Comparing films with (11-20) faces by mean nearest-neighbour distance and surface energy

None of the numbers below were measured. The mean nearest-neighbour distance and surface energy of these 7 films with (11-20) faces were calculated with MEAM in LAMMPS 22 Jul 2025.

| crystal | crystal structure | film | mean nearest-neighbour distance (Å) | surface energy (J/m²) |
|---|---|---|---|---|
| Si3C(11-20) | P3m1 | 6.7 Å | 2.0018 | 1.88 |
| Al2Co(11-20) | P-3m1 | 5.5 Å | 2.3862 | 1.51 |
| Fe5Ni(11-20) | R-3m | 3.9 Å | 2.3916 | 1.44 |
| NiCu3(11-20) | R-3m | 5.0 Å | 2.4395 | 1.51 |
| Ni2Pd(11-20) | P-3m1 | 4.0 Å | 2.4529 | 1.70 |
| Pt(11-20) | hcp | 8.3 Å | 2.6199 | 2.08 |
| Al(11-20) | hcp | 11.4 Å | 2.7250 | 0.86 |

Of all the crystals here, Pt(11-20) has the highest surface energy (2.08 J/m²) and Al(11-20) the lowest (0.86 J/m²). In this table, mean nearest-neighbour distance and surface energy show no clear connection.